Crystals of space group R3m: transverse speed of sound, elastic constant C12, elastic constant C11 and Poisson's ratio

The table below gives the transverse speed of sound, elastic constant C12, elastic constant C11 and Poisson's ratio of 9 crystals of space group R3m. All values were obtained from PBEsol calculations carried out in the unnamed code.

```
crystal,transverse speed of sound (km/s),C12 (GPa),C11 (GPa),Poisson's ratio
VWC2,2.483,201.18,309.89,0.393
Hg5Te2Se3,1.310,37.09,69.69,0.366
VWN,2.836,239.43,459.34,0.357
Tl3BiSe3,0.999,13.60,38.51,0.335
In5SbAsP3,2.256,40.94,97.32,0.302
CuGePS,3.024,66.81,142.78,0.299
AlInP2,3.196,50.52,133.44,0.286
Be3CdSeS3,3.267,43.88,132.32,0.278
Al2Ga3SbP4,3.225,48.18,131.07,0.270
```

A higher Poisson's ratio is, on the whole, accompanied by a lower transverse speed of sound. VWC2 and Tl3BiSe3 depart from this pattern: with 0.393 against 0.335, VWC2 has the higher Poisson's ratio, yet its transverse speed of sound of 2.483 km/s is higher than the 0.999 km/s found for Tl3BiSe3.